## Crystals that contain selenium and their calculated minimum direct gaps

Listed here are 7 crystals that contain selenium together with their minimum direct gaps, which were computed with PBEsol0 using VASP 6.6.1. The geometries were taken from an earlier relaxation with LDA. The column of mean atomic masses is taken from the formulas and does not come from the calculations.

| crystal | structure | minimum direct gap (eV) | mean atomic mass (u) |
|---|---|---|---|
| K2Se | antifluorite | 4.03 | 52.39 |
| ZnCu2SiSe4 | I-42m | 2.30 | 67.06 |
| Ge4Te2SeS | C2/m | 0.83 | 82.09 |
| ZnHgSe2 | R3m | 1.41 | 105.98 |
| Cd2TeSe | R3m | 1.68 | 107.85 |
| Sn4Te3Se | R-3m | 0.24 | 117.08 |
| Pb4Te3Se | R-3m | 1.40 | 161.32 |

At one end of the range stands K2Se, whose minimum direct gap of 4.03 eV is the largest in the table, and at the other end Sn4Te3Se, with 0.24 eV. There is a general tendency for the minimum direct gap to be smaller in crystals whose mean atomic mass is higher. This is not without exceptions. Cd2TeSe, whose mean atomic mass of 107.85 u is higher than that of Ge4Te2SeS (82.09 u), has a minimum direct gap of 1.68 eV, which is larger than the 0.83 eV of Ge4Te2SeS. A mean minimum direct gap of 1.04 eV is found for the 4 crystals that contain tellurium, against 2.58 eV for all other entries.